Distance to the site's neighbours, change in volume per atom and maximum gap near the Fermi level of point defects in crystals that contain gallium

Calculations with PBEsol in VASP 6.6.1 gave the distance to the site's neighbours, change in volume per atom and maximum gap near the Fermi level of the 10 point defects in crystals that contain gallium listed here.

| crystal | crystal structure | defect | mean distance to neighbours (Å) | change in volume (%) | max. gap near the Fermi level (eV) |
|---|---|---|---|---|---|
| AlGaO3 | Cm | 8.33% P | 2.18 | 8.4 | 0.801 |
| GaAl3N4 | Pm-3m | S-doped, cell of 32 atoms | 2.26 | 6.1 | 1.476 |
| AlGa2N3 | P3m1 | S-doped, +4.5% biaxial strain in the (0001) plane, cell of 24 atoms | 2.31 | 2.4 | 1.340 |
| GaAlN2 | P3m1 | Ge-doped, cell of 36 atoms | 1.94 | 1.5 | 2.540 |
| GaP | I-4m2 | 12.5% Sn, +2.4% biaxial strain in the (001) plane | 2.52 | 1.5 | 0.770 |
| GaIn2P3 | I-4m2 | S-doped, cell of 30 atoms | 2.61 | 1.0 | 0.679 |
| GaAlAs2 | P3m1 | Hg-doped, −0.8% biaxial strain in the (0001) plane, cell of 36 atoms | 2.58 | 0.9 | 0.558 |
| Al5GaAs2P4 | Cm | Ge-doped, cell of 36 atoms | 2.43 | 0.8 | 1.169 |
| GaN | wurtzite | C-doped, cell of 36 atoms | 1.95 | 0.6 | 1.769 |
| YSc2GaN4 | Pmmm | O-doped, cell of 32 atoms | 2.32 | −0.3 | 0.519 |

- S-doped GaIn2P3 had the largest distance to the site's neighbours in the table (2.61 Å), and Ge-doped GaAlN2 had the smallest distance to the site's neighbours (1.94 Å).
- A larger maximum gap near the Fermi level generally went together with a smaller distance to the site's neighbours.
- Against this tendency, the distance to the site's neighbours of S-doped AlGa2N3 (2.31 Å) was larger than that of AlGaO3 with 8.33% P (2.18 Å), even though its maximum gap near the Fermi level was larger (1.340 eV against 0.801 eV).
- A further case was recorded for GaP with 12.5% Sn and O-doped YSc2GaN4: although the maximum gap near the Fermi level of GaP with 12.5% Sn (0.770 eV) was larger than that of O-doped YSc2GaN4 (0.519 eV), the distance to the site's neighbours of GaP with 12.5% Sn (2.52 Å) was larger than that of O-doped YSc2GaN4 (2.32 Å).
- The 5 crystals that contain nitrogen had a mean distance to the site's neighbours of 2.16 Å, the others one of 2.46 Å.